Calculated with PBEsol in Quantum ESPRESSO 7.5, the lattice parameter a, formation energy and density of 13 crystals of space group F-43m that contain niobium are set out below. Unlike the other values, the mean atomic mass is fixed by the formula and was not calculated.

| crystal | mean atomic mass (u) | a (Å) | formation energy (eV/atom) | density (g/cm³) |
|---|---|---|---|---|
| TaNb5 | 107.6 | 7.5800 | 0.15 | 9.844 |
| TiNbRh4 | 92.1 | 7.1273 | -0.26 | 10.134 |
| TiNbRu4 | 90.8 | 7.1118 | -0.08 | 10.065 |
| TiNbCu4 | 65.8 | 6.8251 | 0.04 | 8.252 |
| TiNbCo4 | 62.8 | 6.5951 | -0.25 | 8.718 |
| TiNbNi4 | 62.6 | 6.6567 | -0.28 | 8.457 |
| BaSrHfNbO6 | 59.2 | 8.1779 | -3.17 | 7.194 |
| KSrTaNbO6 | 49.7 | 7.9899 | -2.87 | 6.466 |
| RbLaTiNbO6 | 46.1 | 7.9297 | -2.93 | 6.143 |
| BaSrNbAlO6 | 44.1 | 7.8662 | -3.08 | 6.016 |
| KSrNbSbO6 | 43.7 | 8.1698 | -2.27 | 5.328 |
| NaLaTiNbO6 | 39.9 | 7.8407 | -2.96 | 5.493 |
| KSrNbPO6 | 34.7 | 7.5442 | -2.38 | 5.362 |

The lattice parameters a and formation energies broadly run in opposite directions: crystals with a larger lattice parameter a mostly show a lower formation energy. One departure from the tendency involves TaNb5 and TiNbNi4. Although TaNb5 has the larger lattice parameter a of the two, at 7.5800 Å against 6.6567 Å, its formation energy of 0.15 eV/atom is higher than the -0.28 eV/atom of TiNbNi4.